# Calculated values for crystals of two elements: density and volume per atom

Collected below are the density and volume per atom of 16 crystals of two elements, obtained from PBE calculations carried out with VASP 6.6.1. Strictly speaking, the mean atomic mass is not an outcome of the calculations but a consequence of the composition given by the formula.

| crystal | structure | density (g/cm³) | volume per atom (Å³) | mean atomic mass (u) |
|---|---|---|---|---|
| TiSe | P6/mmm | 3.4 | 31.16 | 63 |
| CrI | CsCl type | 5.5 | 26.97 | 89 |
| Na5H | P6/mmm | 0.9 | 36.74 | 19 |
| LiY3 | Fm-3m | 3.8 | 29.59 | 68 |
| BaV3 | Cu3Au type | 6.4 | 18.72 | 73 |
| SiB2 | P-6m2 | 2.7 | 10.25 | 17 |
| CaB6 | Pmmm | 2.0 | 12.42 | 15 |
| Ge2As | I4/mmm | 6.2 | 19.81 | 73 |
| Ge2P | P6/mmm | 5.4 | 18.01 | 59 |
| SiB5 | F-43m | 3.2 | 7.20 | 14 |
| TiH | wurtzite | 4.0 | 10.16 | 24 |
| Sb2Se3 | Pmmm | 5.2 | 30.49 | 96 |
| Si3P | P4/mmm | 3.3 | 14.66 | 29 |
| Ho4S | P-3m1 | 8.2 | 28.12 | 138 |
| Li2H | P-1 | 0.7 | 11.51 | 5 |
| SnTe3 | I4mm | 6.3 | 33.00 | 125 |

Where the mean atomic mass is higher, the volume per atom is usually larger too. The tendency is not without exceptions. Thus BaV3 has a higher mean atomic mass than Na5H (73 u against 19 u), yet its volume per atom is smaller: 18.72 Å³ compared with 36.74 Å³. Within this set, Na5H shows the largest volume per atom and SiB5 the smallest. Splitting the table, one finds a mean volume per atom of 9.96 Å³ among the 3 crystals that contain boron and of 23.76 Å³ among the others.